# Bulk modulus, shear modulus and effective hole mass of crystals of two elements

Below are the bulk modulus, shear modulus and effective hole mass of 12 crystals of two elements. None of these numbers are measured. They come from r2SCAN+D3(BJ) calculations done in GPAW 26.7.0.

\begin{tabular}{lrrr}
\hline
crystal & bulk modulus (GPa) & shear modulus (GPa) & hole mass (mₑ) \\
\hline
PBr3 (P6\_3) & 7.42 & 3.97 & 6.4 \\
HgI2 (P4\_2/nmc) & 13.57 & 5.60 & 0.5 \\
AgCl (rock salt) & 55.62 & 8.38 & 0.7 \\
KCl (rock salt) & 21.79 & 11.14 & 1.7 \\
CdSe (wurtzite) & 54.41 & 14.45 & 0.3 \\
MgCl2 (CdI2 type) & 25.37 & 14.94 & 1.2 \\
CdS (wurtzite) & 63.42 & 16.34 & 0.4 \\
SnSe2 (CdI2 type) & 32.77 & 20.10 & 0.9 \\
Li2Te (antifluorite) & 28.40 & 20.46 & 0.5 \\
SiS2 (P4\_2/nmc) & 38.15 & 22.44 & 1.0 \\
HfSe2 (CdI2 type) & 34.83 & 24.73 & 0.3 \\
BP (zinc blende) & 173.37 & 176.64 & 0.3 \\
\hline
\end{tabular}

Crystals with a larger effective hole mass tend to have a lower bulk modulus, though this is a tendency rather than a strict rule. The trend does not hold everywhere. SiS2 has a larger effective hole mass than HgI2 (1.0 mₑ vs. 0.5 mₑ), and still its bulk modulus (38.15 GPa) is higher than that of HgI2 (13.57 GPa). A similar case is AgCl against HfSe2. The effective hole mass of AgCl is larger (0.7 mₑ versus 0.3 mₑ), but its bulk modulus of 55.62 GPa is higher than the 34.83 GPa of HfSe2.